Using FLEUR MaX-R8.1 and WC, we obtained the minimum direct gaps of 11 crystals of three elements, listed in the table that follows. The geometries used throughout were relaxed beforehand with PBEsol, a different method from the one used for the properties. Unlike the calculated values, the mean atomic mass comes from the formula rather than from the calculations.

\begin{tabular}{lrr}
\hline
crystal & minimum direct gap (eV) & mean atomic mass (u) \\
\hline
Si5PbN8 (F-43m) & 2.356 & 32.83 \\
Ba2RuH6 (Fm-3m) & 2.059 & 42.42 \\
KPbBr3 (cubic perovskite) & 1.426 & 97.20 \\
BaPb2S3 (P-3m1) & 1.086 & 107.98 \\
HfGeO4 (P-4m2) & 1.053 & 52.52 \\
Pb2SeS (P3m1) & 1.048 & 131.36 \\
B3AsN2 (I-4m2) & 0.912 & 22.56 \\
Ga3As2P (P3m1) & 0.704 & 65.00 \\
NaLi2Bi (Heusler) & 0.573 & 61.46 \\
In8AsP7 (Fmm2) & 0.400 & 75.64 \\
Sc3AlN4 (Pm-3m) & 0.316 & 27.23 \\
\hline
\end{tabular}

Comparing the minimum direct gap with the mean atomic mass, no clear trend emerges across these crystals. Of all the entries, Si5PbN8 reaches the largest minimum direct gap (2.356 eV), while Sc3AlN4 has the smallest minimum direct gap (0.316 eV).